Survey of band gap, density and mean nearest-neighbour distance across crystals of space group Pmm2

The following 7 crystals of space group Pmm2 were calculated with revPBE. The program was GPAW. The table shows their band gap, density and mean nearest-neighbour distance. The mean atomic mass depends only on the formula. It is therefore not an outcome of the calculations.

| crystal | band gap (eV) | density (g/cm³) | mean nearest-neighbour distance (Å) | mean atomic mass (u) |
|---|---|---|---|---|
| ZnCdTeSe | 0.53 | 5.27 | 2.6352 | 96 |
| AlBiAsP | 0.00 | 4.96 | 2.5450 | 85 |
| Al4SbAs3 | 0.92 | 3.70 | 2.5253 | 57 |
| ScAlAsP | 0.93 | 2.93 | 2.4895 | 44 |
| ZnCdSeS | 0.94 | 4.74 | 2.4842 | 72 |
| Al4As3P | 1.43 | 3.25 | 2.4508 | 45 |
| VWC2 | 0.00 | 10.65 | 2.1677 | 65 |

The band gap and the density tend to move in opposite directions. Where the band gap is larger, the density is mostly lower. Not every pair follows this. ZnCdTeSe has a band gap of 0.53 eV, and AlBiAsP one of 0.00 eV. The density of ZnCdTeSe is higher, however, at 5.27 g/cm³ compared with 4.96 g/cm³.